The table below lists the electron affinity, minimum direct gap and ionisation energy of 10 films with (110) faces. I calculated all values with HSE06 in VASP 6.6.1. The crystal structures come from an earlier relaxation with PBE.

| crystal | crystal structure | film | electron affinity (eV) | minimum direct gap (eV) | ionisation energy (eV) |
|---|---|---|---|---|---|
| SiC(110) | zinc blende | 4.6 Å, H-capped | 2.16 | 3.885 | 5.911 |
| Al3PN2(110) | Cmc2_1 | 10.1 Å | 3.04 | 3.508 | 6.195 |
| CaSe(110) | rock salt | 8.4 Å | 2.18 | 2.887 | 5.062 |
| AlAs(110) | zinc blende | 16.2 Å | 4.07 | 2.315 | 5.798 |
| SiGe(110) | zinc blende | 5.9 Å, H-capped | 2.90 | 2.295 | 5.192 |
| Si(110) | diamond | 5.8 Å, H-capped | 3.11 | 2.218 | 5.323 |
| AlCuTe2(110) | I-42d | 10.8 Å | 3.98 | 2.068 | 5.670 |
| CuInS2(110) | I-42d | 7.9 Å | 4.16 | 1.671 | 5.827 |
| CdO(110) | zinc blende | 10.9 Å | 5.10 | 1.502 | 6.601 |
| InSb(110) | – | 9 Å, Sb at the surface | 3.65 | 1.310 | 4.957 |

In most cases, the crystals whose electron affinity is larger are those whose minimum direct gap is smaller. There are exceptions, such as AlAs(110) and Si(110): AlAs(110) has the larger electron affinity (4.07 eV against 3.11 eV), yet its minimum direct gap is larger (2.315 eV against 2.218 eV). I also find an exception in CuInS2(110) and InSb(110). With a larger electron affinity than InSb(110) (4.16 eV versus 3.65 eV), CuInS2(110) still has a larger minimum direct gap, 1.671 eV versus 1.310 eV. Among the 3 crystals that contain silicon, the electron affinity averages 2.72 eV. The remaining crystals average 3.74 eV. No crystal in the table has an electron affinity above that of CdO(110) (5.10 eV) or below that of SiC(110) (2.16 eV).